For 13 crystals of space group P3m1, the density and mean nearest-neighbour distance were calculated with r2SCAN using the unnamed code. The results are given in the table below. The values of mean atomic mass were taken from the formulas and were not part of the computed results.

```
crystal,density (g/cm³),mean nearest-neighbour distance (Å),mean atomic mass (u)
GaIn2Sb2As,5.5,2.661,103
Ga6Sb2As3P,6.3,2.637,76
TaWSi,13.1,2.538,131
SiGe2Sn,4.9,2.499,73
Si11Sn,2.8,2.380,36
TaNb5CN5,9.3,2.184,61
NbMoN2,8.7,2.177,54
TiTa3C2,12.5,2.173,102
HfAlCN,8.6,2.128,58
TiVMo2N4,7.5,2.114,43
MgZn2Sn3O6,5.1,2.054,51
MgZn2O3,4.8,1.970,34
AlB2N3,3.4,1.591,15
```

In most cases, a higher mean atomic mass was accompanied by a larger mean nearest-neighbour distance. For HfAlCN and Si11Sn, the relation was reversed: HfAlCN had the higher mean atomic mass (58 u, compared with 36 u), yet its mean nearest-neighbour distance (2.128 Å) was smaller than that of Si11Sn (2.380 Å). Of the crystals in the table, GaIn2Sb2As had the largest mean nearest-neighbour distance (2.661 Å) and AlB2N3 the smallest mean nearest-neighbour distance (1.591 Å).